**Lattice parameter a, lattice parameter b and formation energy in crystals of space group C2**

Below are lattice parameter a, lattice parameter b and formation energy for 6 crystals of space group C2. The values come from BEEF-vdW calculations run in VASP 6.6.1. The mean atomic mass is not a calculated result. It follows from the formula.

```
crystal          a (Å)  mean atomic mass (u)  b (Å)  formation energy (eV/atom)
Ni4WMo3S16     10.3280                 50.81  13.37                       −0.34
LaYSi2O7        7.1431                 36.00   9.26                       −3.29
Ga2CuAgTe2Se2   8.6130                 90.50  11.86                       −0.35
Hg2GeSnAs2P2    8.5537                100.54  11.75                        0.10
Ni4WMo3O16      9.2498                 40.10  11.52                       −1.62
Ni4WMo3Se16    10.8416                 82.08  14.17                       −0.19
```

10.8416 Å for Ni4WMo3Se16 is the largest lattice parameter a listed. The smallest is 7.1431 Å, for LaYSi2O7. Mostly, the lattice parameter b is larger in crystals whose lattice parameter a is larger. Ni4WMo3O16 and Ga2CuAgTe2Se2 go against this. Ni4WMo3O16 has the larger lattice parameter a (9.2498 Å against 8.6130 Å), yet its lattice parameter b is smaller: 11.52 Å against 11.86 Å. Down the group the lattice parameter a climbs without a break: Ni4WMo3O16 9.2498 Å, Ni4WMo3S16 10.3280 Å, Ni4WMo3Se16 10.8416 Å. Split the table into the 3 crystals that contain molybdenum and the rest. The mean lattice parameter a is 10.1398 Å in the first group and 8.1033 Å in the second.